Crystals of space group P3m1: band gap and effective electron mass

For 7 crystals of space group P3m1, the band gap and effective electron mass were calculated with VASP at the PBE+U level and are given in the table. Structural relaxation had been carried out beforehand with PBEsol. The mean atomic mass given in the table is obtained from the formula, not from the calculations.

| crystal | mean atomic mass (u) | band gap (eV) | electron mass (mₑ) |
|---|---|---|---|
| TiSiSn2O8 | 36.8 | 3.06 | 0.77 |
| Mg2Zn3CdO6 | 37.8 | 1.87 | 0.26 |
| KLaZnH6 | 27.7 | 1.53 | 0.56 |
| CdZnS2 | 60.5 | 1.49 | 0.16 |
| MgPbSeS | 85.6 | 1.07 | 0.43 |
| ZnPbSeS | 95.9 | 0.82 | 0.38 |
| HgPbSeS | 129.7 | 0.35 | 0.11 |

For most crystals in the table, a larger effective electron mass corresponds to a lower mean atomic mass. This does not hold for MgPbSeS and Mg2Zn3CdO6: MgPbSeS has the larger effective electron mass of the two, 0.43 mₑ compared with 0.26 mₑ, while its mean atomic mass of 85.6 u is higher than the 37.8 u of Mg2Zn3CdO6.

ZnPbSeS and CdZnS2 form another exception. Although ZnPbSeS has a larger effective electron mass than CdZnS2 (0.38 mₑ and 0.16 mₑ), the mean atomic mass of ZnPbSeS (95.9 u) is higher than that of CdZnS2 (60.5 u). With 0.77 mₑ, TiSiSn2O8 has the largest effective electron mass in the table, while HgPbSeS has the smallest, 0.11 mₑ.